This table covers 9 films that contain silicon. For each crystal it gives electron affinity, band gap and ionisation energy, as calculated with PBE0@PBE in GPAW. The structures used here come from an earlier relaxation with PBEsol.

| crystal | crystal structure | film | electron affinity (eV) | band gap (eV) | ionisation energy (eV) |
|---|---|---|---|---|---|
| SiTe2(110) | I-42d | 6.7 Å | 3.59 | 2.262 | 5.851 |
| SiC(10-10) | P6_3mc | 5.3 Å, H-capped | 1.22 | 4.888 | 6.105 |
| Y2Si3N4O3(100) | P-42_1m | 3.8 Å | 1.70 | 4.613 | 6.312 |
| Si2N2O(110) | Cmc2_1 | 4.7 Å | 2.53 | 5.603 | 8.135 |
| SiGeO4(110) | C222_1 | 15.0 Å | 3.11 | 6.935 | 10.046 |
| In2Si2O7(110) | C2/m | 15.6 Å | 4.15 | 4.914 | 9.060 |
| Si2Ge(010) | C2/m | 7.8 Å, H-capped | 2.85 | 2.536 | 5.383 |
| HfSiO4(010) | Cmmm | 9.8 Å | 4.81 | 3.696 | 8.509 |
| Si3Ge(001) | P2/m | 13.4 Å, H-capped | 3.14 | 1.965 | 5.103 |

Where the band gap is larger, the ionisation energy is usually higher too. The tendency fails for SiC(10-10) and HfSiO4(010). The band gap is 4.888 eV for SiC(10-10) and 3.696 eV for HfSiO4(010). The ionisation energy is 6.105 eV for SiC(10-10) and 8.509 eV for HfSiO4(010), so that of SiC(10-10) is lower. Averaged over the 5 crystals that contain oxygen, the band gap is 5.152 eV. Averaged over the others, it is 2.913 eV.